For 8 crystals of three elements, the mean nearest-neighbour distance, effective electron mass, minimum direct gap and density given here were calculated with r2SCAN, using VASP.

| crystal | mean nearest-neighbour distance (Å) | electron mass (mₑ) | minimum direct gap (eV) | density (g/cm³) |
|---|---|---|---|---|
| Y12SiO20 (I23) | 2.11 | 3.040 | 3.469 | 5.69 |
| ZnWO4 (P2/c) | 1.88 | 1.421 | 3.279 | 7.86 |
| K2ZrO3 (Pnma) | 2.22 | 0.539 | 4.371 | 3.37 |
| Sr6ZrO8 (Fm-3m) | 2.35 | 0.528 | 4.316 | 4.71 |
| CaTlBr3 (cubic perovskite) | 3.05 | 0.484 | 4.159 | 4.49 |
| InBN2 (R3m) | 1.70 | 0.187 | 1.178 | 6.02 |
| Cd5HgS6 (P3m1) | 2.55 | 0.130 | 1.047 | 5.16 |
| In8AsP7 (Cm) | 2.56 | 0.065 | 0.901 | 4.82 |

The density ranges from 3.37 g/cm³ for K2ZrO3 to 7.86 g/cm³ for ZnWO4. Crystals with a larger mean nearest-neighbour distance tend, on the whole, to have a lower density. The tendency does not hold for In8AsP7 and K2ZrO3. With a mean nearest-neighbour distance of 2.56 Å, In8AsP7 exceeds K2ZrO3 (2.22 Å) in this respect, but its density of 4.82 g/cm³ is higher than that of K2ZrO3, which is 3.37 g/cm³.